## Films with (11-20) faces: ionisation energy, electron affinity and minimum direct gap

The ionisation energy, electron affinity and minimum direct gap of 9 films with (11-20) faces are shown below. They were computed with VASP at the HSE06 level. The geometries come from an earlier relaxation with PBEsol.

```
crystal           crystal structure    film  ionisation energy (eV)  electron affinity (eV)  minimum direct gap (eV)
GeSnTeS(11-20)                  R3m   6.2 Å                     4.7                     4.0                     0.79
GeTe(11-20)                     R3m  10.4 Å                     4.9                     4.1                     0.96
Sc3C2F(11-20)                 P-3m1   5.0 Å                     3.6                     2.7                     0.97
AgBiS2(11-20)                  R-3m   6.2 Å                     5.5                     4.3                     1.29
Ge2SnS3(11-20)                 P3m1   7.7 Å                     5.1                     3.7                     1.45
Ga2InAs2P(11-20)               P3m1   4.0 Å                     5.7                     3.3                     2.55
BaNiO3(11-20)                P6_3mc  11.2 Å                     6.4                     3.7                     2.67
CuCl(11-20)                wurtzite   3.7 Å                     6.0                     2.6                     3.32
BN(11-20)                  wurtzite   6.4 Å                     7.3                     2.3                     5.48
```

Most crystals with a larger minimum direct gap also show a higher ionisation energy. Sc3C2F(11-20) goes against this tendency when set beside GeSnTeS(11-20). Its minimum direct gap is larger (0.97 eV against 0.79 eV). Its ionisation energy is lower (3.6 eV against 4.7 eV). The minimum direct gap ranges from 0.79 eV for GeSnTeS(11-20) to 5.48 eV for BN(11-20).